**Worked example: formation energy and band gap of crystals of space group P2_1/m that contain oxygen**

Below you will find 9 crystals of space group P2_1/m that contain oxygen, together with their formation energy and band gap. These numbers were calculated using GPAW and PBE+D3(BJ). Unlike the other columns, the mean atomic mass is simply worked out from the formula of each crystal.

| crystal | mean atomic mass (u) | formation energy (eV/atom) | band gap (eV) |
|---|---|---|---|
| CdPbO2 | 88 | -0.93 | 0.881 |
| CdSnO2 | 66 | -1.13 | 0.471 |
| ZnSnO2 | 54 | -1.23 | 0.875 |
| MgSnO2 | 44 | -1.86 | 1.704 |
| TaVO5 | 45 | -2.44 | 1.780 |
| CdBiClO2 | 78 | -1.27 | 2.946 |
| Cu2BiSbO4 | 65 | -0.73 | 0.539 |
| ZnSn2O3 | 58 | -1.22 | 0.731 |
| Bi2BrClO2 | 94 | -1.34 | 2.303 |

Broadly speaking, where the formation energy is higher, the band gap is smaller. Not every pair follows this. The band gap of CdPbO2 (0.881 eV) is larger than that of ZnSn2O3 (0.731 eV), even though CdPbO2 has a higher formation energy, -0.93 eV/atom against -1.22 eV/atom. Averaged over the 3 crystals that contain bismuth, the band gap is 1.929 eV, compared with 1.074 eV for the remaining crystals. It is worth knowing that PBE+D3(BJ) usually underestimates band gaps compared with measurements.